The effective electron mass, minimum direct gap and lattice parameter a given below for 10 crystals of space group P4mm that contain oxygen were obtained from PBE+D3(BJ) calculations performed with GPAW.

\begin{tabular}{lrrr}
\hline
crystal & electron mass (mₑ) & minimum direct gap (eV) & a (Å) \\
\hline
SrSnO2 & 0.429 & 1.234 & 4.179 \\
ZrPbI2O2 & 0.842 & 2.035 & 3.831 \\
CaSnO2 & 0.388 & 1.749 & 3.961 \\
SrZrBr2O2 & 0.917 & 2.140 & 3.763 \\
KNbSb2O6 & 0.561 & 1.254 & 3.806 \\
MgGeO3 & 0.235 & 2.343 & 3.499 \\
CdPbO2 & 0.697 & 1.668 & 4.238 \\
NaBiO2 & 0.315 & 1.269 & 4.116 \\
Sb2IBrO2 & 0.363 & 1.645 & 3.847 \\
ZrPbBr2O2 & 1.197 & 2.174 & 3.753 \\
\hline
\end{tabular}

There is a general tendency for the lattice parameter a to decrease as the minimum direct gap increases. CaSnO2 and KNbSb2O6 depart from this trend: CaSnO2 has the larger minimum direct gap (1.749 eV against 1.254 eV), yet its lattice parameter a is larger (3.961 Å against 3.806 Å). The values of lattice parameter a span the interval between 3.499 Å, for MgGeO3, and 4.238 Å, for CdPbO2.